**Log entry: distance to the site's neighbours and change in volume per atom of gallium-doped crystals**

Below are the distance to the site's neighbours and change in volume per atom for 14 gallium-doped crystals. I computed every value with PET-OMat-S in UPET 0.3.1.

```
crystal,crystal structure,defect,mean distance to neighbours (Å),change in volume (%)
CdO,zinc blende,"Ga-doped, cell of 32 atoms",1.9100,-2.1
ZnS,P6_3mc,"Ga-doped, cell of 32 atoms",2.3516,0.1
ZnBe6Ni,R-3m,"Ga-doped, cell of 32 atoms",2.5633,3.9
HfSnS4,I-4,"Ga-doped, cell of 30 atoms",2.3087,0.1
ZnCdTe2,P3m1,"Ga-doped, cell of 36 atoms",2.7780,0.8
TiO2,Fd-3m,"Ga-doped, cell of 24 atoms",1.8336,-0.1
HfCoNiSi2,I-4m2,"Ga-doped, cell of 25 atoms",2.3480,0.9
AlCuS2,I-42d,"Ga-doped, cell of 32 atoms",2.3125,0.3
Pb3TeSe2,C2/m,"Ga-doped, cell of 30 atoms",3.0548,-0.9
V3Al,Pm-3n,"Ga-doped, cell of 32 atoms",2.6892,-0.2
SiGe5,P3m1,"Ga-doped, cell of 24 atoms",2.4661,0.8
AlNiCu,I4mm,"Ga-doped, cell of 27 atoms",2.6885,0.3
SiS2,I-42d,"Ga-doped, cell of 24 atoms",2.2945,1.6
HgSiN2,R3m,"Ga-doped, cell of 28 atoms",1.8502,1.3
```

In these crystals the distance to the site's neighbours and the change in volume per atom look unrelated.